### Crystals that contain cadmium: elastic constant C44 and elastic constant C12

All of the numbers in the following table come from calculations with PET-OMAD-S, run in UPET 0.3.1. They give the elastic constant C44 and elastic constant C12 of 17 crystals that contain cadmium.

| crystal | C44 (GPa) | C12 (GPa) |
|---|---|---|
| CdO (wurtzite) | 14.1 | 103 |
| Zn2CdO3 (P3m1) | 22.7 | 97 |
| LiCd2Pt (Heusler) | 55.6 | 91 |
| ScCd (CsCl type) | 55.4 | 62 |
| CdRuBiP (R3m) | 15.0 | 61 |
| LiCd2Ge (F-43m) | 8.4 | 58 |
| MgCd5Se3S3 (P3m1) | 13.4 | 47 |
| Cd2TeS (R-3m) | 31.5 | 45 |
| Zn5CdSe6 (P3m1) | 21.4 | 44 |
| InCdPS (R3m) | 20.8 | 42 |
| ZnCd3TeSe3 (P3m1) | 13.4 | 42 |
| CdPbTe2 (R-3m) | 24.2 | 32 |
| Li2Cd5 (P4/mbm) | 4.9 | 31 |
| TiZnCdSe4 (I-4) | 14.3 | 30 |
| Cd2Sn2TeSe3 (P4/mmm) | 15.2 | 27 |
| AlInCdSe4 (I-4) | 24.2 | 25 |
| HgCdTe2 (P-4m2) | 17.2 | 24 |

If we compare the elastic constant C44 with the elastic constant C12, no clear pattern appears in these data.